Listed below are the minimum direct gap, mean nearest-neighbour distance and density of 11 crystals of two elements. The numbers come from calculations with PBE+D4 as the method and CP2K as the code. The column of mean atomic mass comes from the formula, not from the calculations.

```
crystal  structure  mean atomic mass (u)  minimum direct gap (eV)  mean nearest-neighbour distance (Å)  density (g/cm³)
AgI      rock salt                 117.4                     2.49                                3.029             7.02
AgSb2       P2_1/c                 117.1                     0.57                                2.749             6.61
ZnF2        rutile                  34.5                     3.47                                2.047             4.74
Mg3Sb2       P-3m1                  63.3                     1.02                                2.904             3.99
SrH2      fluorite                  29.9                     2.83                                2.513             3.05
CaF2        Pmc2_1                  26.0                     6.54                                2.286             2.94
MgO       P6_3/mmc                  20.2                     3.15                                2.032             2.93
CdS5        Pmn2_1                  45.5                     0.90                                2.153             2.74
SiO2        P3_221                  20.0                     6.57                                1.625             2.71
KF       rock salt                  29.0                     6.11                                2.698             2.46
AlP       wurtzite                  29.0                     2.50                                2.359             2.37
```

The highest density in this set belongs to AgI (7.02 g/cm³) and the lowest to AlP (2.37 g/cm³). The mean atomic mass and the density move mostly in the same direction: a higher mean atomic mass usually goes with a higher density. The mean atomic mass of KF is higher than that of MgO, 29.0 u compared with 20.2 u, and still its density is lower: 2.46 g/cm³ for KF, 2.93 g/cm³ for MgO. Why is KF less dense than MgO when its atoms are heavier? They take up more room, at 19.6 Å³ per atom against 11.4 Å³. The comparison of CdS5 with SrH2 shows yet another exception of the same kind. With 45.5 u, CdS5 has the higher mean atomic mass (against 29.9 u for SrH2), and still its density, 2.74 g/cm³, is lower than the 3.05 g/cm³ obtained for SrH2. Density is the mean atomic mass divided by the volume per atom. For CdS5 the heavier atoms are outweighed by the larger volume, 27.6 Å³ compared with 16.3 Å³ for SrH2, so CdS5 ends up less dense.